**Calculated lattice parameter a and formation energy of crystals of space group R3 that contain oxygen**

This page collects calculated lattice parameter a and formation energy for 7 crystals of space group R3 that contain oxygen. The calculations used PBEsol as implemented in the unnamed plane-wave code.

| crystal | a (Å) | formation energy (eV/atom) |
|---|---|---|
| TaNbAg2O6 | 5.478 | -1.948 |
| CdSbO3 | 5.665 | -1.244 |
| TaNbH2O6 | 4.646 | -2.032 |
| Li2TaNbO6 | 5.136 | -2.695 |
| Cd2BiSbO6 | 5.713 | -1.274 |
| CdBiO3 | 5.807 | -1.062 |
| Na2TaNbO6 | 5.489 | -2.627 |

The lattice parameter a and the formation energy tend to rise together: where the lattice parameter a is larger, the formation energy is usually higher. The tendency does not hold for Li2TaNbO6 and TaNbH2O6. With a lattice parameter a of 5.136 Å against 4.646 Å, Li2TaNbO6 still has a formation energy of -2.695 eV/atom, which is lower than the -2.032 eV/atom of TaNbH2O6.

Among the 4 crystals that contain niobium, the lattice parameter a averages 5.187 Å. The other crystals average 5.728 Å. At the two ends of the lattice parameter a range are CdBiO3, with 5.807 Å, and TaNbH2O6, with 4.646 Å.